### Mean nearest-neighbour distance, Fermi velocity and formation energy for a set of crystals that contain selenium

Listed: mean nearest-neighbour distance, Fermi velocity and formation energy of 8 crystals that contain selenium, computed with PBEsol in VASP.

```
crystal,structure,mean nearest-neighbour distance (Å),mean Fermi velocity (×10⁵ m/s),formation energy (eV/atom)
ZrSe2,fluorite,2.820,3.396,-1.05
MnGeTeSe,R3m,2.752,3.706,-0.11
Zn2TeSe,R-3m,2.698,6.294,-0.27
TiSnSe,P3m1,2.627,4.105,-0.61
VCrSe2,P-3m1,2.548,2.319,-0.37
CuBiSe2,R3m,2.516,4.267,-0.08
CrSe,zinc blende,2.476,4.396,-0.01
CdSiSeC,P3m1,2.051,3.110,0.56
```

The highest formation energy is found for CdSiSeC (0.56 eV/atom), the lowest for ZrSe2 (-1.05 eV/atom). Where the mean nearest-neighbour distance is larger, the formation energy is usually lower. The trend is not followed by MnGeTeSe and TiSnSe. The mean nearest-neighbour distance of MnGeTeSe is larger (2.752 Å, against 2.627 Å for TiSnSe), while the formation energy of MnGeTeSe, at -0.11 eV/atom, is higher than the -0.61 eV/atom of TiSnSe.